This table reports calculated formation energy, mean nearest-neighbour distance and density for 9 crystals that contain niobium. The calculations were made with SevenNet-0 in SevenNet.

```
crystal    structure  formation energy (eV/atom)  mean nearest-neighbour distance (Å)  density (g/cm³)
Zr3Nb3Hg2        R32                        0.03                               2.8071             9.70
TaNb            Cmme                       −0.01                               2.8201            12.43
ZrNbSi4         P2/c                       −0.55                               2.6128             5.21
TiNbCrN3        P3m1                       −1.01                               2.1229             6.58
Cs3NbO8        I-42m                       −1.39                               1.9388             4.21
HfTiNbN3        Imm2                       −1.53                               2.1828             9.21
HfNbIr2O8       C2/m                       −1.89                               2.0344             9.16
Mg2HfNbO6     P4/mmm                       −2.36                               2.1590             5.19
SrNbO3          R-3c                       −2.79                               2.1741             5.59
```

- The mean nearest-neighbour distance ranges from 1.9388 Å for Cs3NbO8 to 2.8201 Å for TaNb.
- Crystals with a higher density mostly have a larger mean nearest-neighbour distance as well.
- Compared with ZrNbSi4, HfNbIr2O8 has a higher density, 9.16 g/cm³ against 5.21 g/cm³. Its mean nearest-neighbour distance, however, is smaller: 2.0344 Å for HfNbIr2O8 and 2.6128 Å for ZrNbSi4.